In the following table you will find 10 sheets that contain selenium together with their layer spacing, minimum direct gap and effective hole mass. All of these numbers were calculated with PBE+D3(BJ) in VASP 6.6.1.

| crystal | form | layer spacing (Å) | minimum direct gap (eV) | hole mass (mₑ) |
|---|---|---|---|---|
| Bi2Se3 | 2 layers | 9.5125 | 0.523 | 0.423 |
| In4TeSeS2 | 2 layers | 8.4538 | 1.148 | 2.382 |
| WMo2Se2S4 | 2 layers | 6.1814 | 1.517 | 1.056 |
| Bi4Sb2Te6Se3 | 2 layers | 9.9371 | 0.498 | 0.252 |
| WSe2 | 2 layers | 6.4062 | 1.598 | 1.149 |
| Bi2SeS2 | 2 layers | 9.3409 | 0.633 | 6.438 |
| Bi2Sb2Te4SeS | 2 layers | 9.8459 | 0.445 | 0.428 |
| WMoSe4 | 3 layers | 6.3945 | 1.211 | 0.941 |
| TiPt2Se4S2 | 2 layers | 5.5335 | 0.491 | 0.408 |
| MgIn2Se4 | 2 layers | 13.1983 | 0.603 | 0.990 |

As a tendency, the effective hole mass and the minimum direct gap rise together in this table. The tendency does not hold for Bi2SeS2 and WMo2Se2S4. The effective hole mass of Bi2SeS2 is 6.438 mₑ and that of WMo2Se2S4 is 1.056 mₑ, but the minimum direct gap of Bi2SeS2, 0.633 eV, is smaller than the 1.517 eV of WMo2Se2S4. Of all the crystals here, Bi2SeS2 has the largest effective hole mass (6.438 mₑ), while Bi4Sb2Te6Se3 has the smallest (0.252 mₑ).